**Films that contain scandium compared by band gap, mean nearest-neighbour distance and surface energy**

The table covers 19 films that contain scandium. For each one it lists the band gap, mean nearest-neighbour distance and surface energy, as calculated in Quantum ESPRESSO with PBEsol.

| crystal | crystal structure | film | band gap (eV) | mean nearest-neighbour distance (Å) | surface energy (J/m²) |
|---|---|---|---|---|---|
| ScN(110) | rock salt | 11.1 Å | 0.000 | 2.1526 | 3.0 |
| ScTaPt2(010) | Amm2 | 5.8 Å | 0.000 | 2.6155 | 1.9 |
| ScIr3(111) | Cu3Au type | 6.7 Å | 0.000 | 2.6903 | 2.4 |
| YSc2N3(110) | I4/mmm | 9.3 Å | 0.000 | 2.2052 | 1.1 |
| Sc2GaN3(001) | I4/mmm | 19.7 Å | 0.196 | 2.1292 | 1.1 |
| Sc4InN5(010) | Immm | 9.0 Å | 0.690 | 2.1965 | 1.2 |
| Sc4GaN5(110) | C2/m | 11.9 Å | 0.701 | 2.0740 | 2.7 |
| Sc2AlN3(10-10) | P-3m1 | 10.7 Å | 0.949 | 2.0223 | 3.2 |
| Sc3InN4(010) | C2/m | 6.4 Å | 1.027 | 2.0764 | 2.4 |
| LiScTe2(11-20) | R3m | 6.9 Å | 1.069 | 2.6772 | 0.4 |
| CaScTlN2(11-20) | R3m | 5.1 Å | 1.171 | 2.1258 | 1.4 |
| ScGaN2(11-20) | P3m1 | 5.0 Å | 1.575 | 1.9288 | 1.6 |
| Sc3AlInN5(010) | Cm | 6.7 Å | 1.588 | 2.1276 | 1.1 |
| Sc2TaNbO8(001) | Immm | 10.3 Å | 2.049 | 1.9731 | 0.6 |
| ScZnAlO4(11-20) | R3m | 6.5 Å | 2.610 | 1.8753 | 0.4 |
| ScTaO4(110) | I4_1md | 7.1 Å | 3.419 | 1.9193 | 1.2 |
| LaScO3(001) | Pnma | 5.6 Å | 3.486 | 2.0852 | 1.2 |
| Sc2HfGeO7(010) | Cm | 13.2 Å | 3.928 | 1.8791 | 1.2 |
| Sc2O3(0001) | P-3m1 | 5.5 Å | 3.969 | 2.1096 | 0.6 |

- In most cases, going to a crystal with a larger band gap brings a smaller mean nearest-neighbour distance.
- The tendency does not hold everywhere. Take Sc2O3(0001) and ScGaN2(11-20): Sc2O3(0001) has the larger band gap, 3.969 eV against 1.575 eV, but its mean nearest-neighbour distance of 2.1096 Å is larger than the 1.9288 Å of ScGaN2(11-20).
- LiScTe2(11-20) and Sc2GaN3(001) form another exception. LiScTe2(11-20) has the larger band gap (1.069 eV against 0.196 eV), yet its mean nearest-neighbour distance is larger, with 2.6772 Å compared with 2.1292 Å for Sc2GaN3(001).
- Averaged over the 6 crystals that contain oxygen, the band gap is 3.244 eV, compared with 0.690 eV for the remaining ones.